Computed band gap on the k-point mesh, formation energy and maximum atomic spin moment for crystals of four elements

These are calculated values, not measured ones: band gap on the k-point mesh, formation energy and maximum atomic spin moment for 7 crystals of four elements, computed with PBE+U using VASP 6.6.1. A gap below 0.1 eV counts as zero. Unlike the other columns, the mean atomic mass comes from the formula, not from the calculations.

```
crystal	structure	gap on the k-point mesh (eV)	formation energy (eV/atom)	max. spin moment of an atom (μB)	mean atomic mass (u)
Ca3TiNiO6	R-3c	3.2	-3.002	1.8	29.34
KCrSnO4	Cc	1.4	-1.910	2.9	39.11
BaSrNi3F10	C2/m	5.6	-3.079	1.8	39.40
ZrTlNiF7	Cmcm	4.6	-3.177	1.9	48.73
V4SnPb5O15	Cm	1.9	-2.050	1.0	63.94
Fe2WPb3O9	P-3m1	2.5	-1.762	4.2	70.74
Gd3Zr2AlSn3	P6_3/mcm	0.0	-0.537	7.0	115.26
```

The band gap on the k-point mesh ranges from 0.0 eV for Gd3Zr2AlSn3 up to 5.6 eV for BaSrNi3F10. The formation energy and the band gap on the k-point mesh tend to move in opposite directions in this table. BaSrNi3F10 and ZrTlNiF7 go against this: the formation energy of BaSrNi3F10 is higher (−3.079 eV/atom against −3.177 eV/atom), yet its band gap on the k-point mesh is larger (5.6 eV against 4.6 eV).